This table gives the elastic constant C44 and density of 7 crystals that contain bismuth. The figures were calculated, using r2SCAN+D3(BJ) within VASP 6.6.1.

```
crystal          C44 (GPa)  density (g/cm³)
BiSbS3 (R3m)          17.4            5.643
SiBiTe3 (P-31m)        8.3            6.116
GeBiTe3 (P-31m)        9.2            6.474
BiSbSe3 (R3m)         19.6            6.733
BiSbTe3 (R3m)         21.7            7.008
BiSb7 (R3m)           31.9            7.013
Bi2O3 (Fd-3m)         25.3            8.850
```

The highest elastic constant C44 in the table belongs to BiSb7, at 31.9 GPa, and the lowest to SiBiTe3, at 8.3 GPa. As a general trend, a crystal with a higher elastic constant C44 tends to have a higher density too. The trend does not hold for BiSbS3 and SiBiTe3. Although the elastic constant C44 of BiSbS3 is higher (17.4 GPa against 8.3 GPa), its density of 5.643 g/cm³ is lower than the 6.116 g/cm³ of SiBiTe3.